Below are elastic constant C44 and longitudinal speed of sound of 9 crystals of three elements. They come from PET-OMat-S calculations run in UPET.

| crystal | C44 (GPa) | longitudinal speed of sound (km/s) |
|---|---|---|
| Cs3As2I9 (P-3m1) | 2.40 | 1.57 |
| In2HgS4 (I-4) | 22.47 | 3.13 |
| SnPbSe2 (P4/mmm) | 12.33 | 3.33 |
| CaZnSn2 (P4/mmm) | 17.24 | 3.44 |
| Sc2Ag2Sn (P4/mbm) | 45.54 | 4.30 |
| ZrWSi (P3m1) | 80.78 | 4.70 |
| Ta4NbC5 (R-3m) | 212.10 | 6.49 |
| HfNbN2 (P-6) | 150.12 | 6.62 |
| Sc3GaC (Pm-3m) | 78.09 | 7.23 |

For the elastic constant C44, Cs3As2I9 marks the low end of the table and Ta4NbC5 the high end. As a tendency, a higher longitudinal speed of sound goes with a higher elastic constant C44.

One exception involves Sc3GaC and Ta4NbC5. Of the two, Sc3GaC has the higher longitudinal speed of sound, 7.23 km/s to 6.49 km/s. Its elastic constant C44, at 78.09 GPa, is lower than the 212.10 GPa of Ta4NbC5. The 3 crystals that contain tin have a mean elastic constant C44 of 25.04 GPa. The others average 90.99 GPa.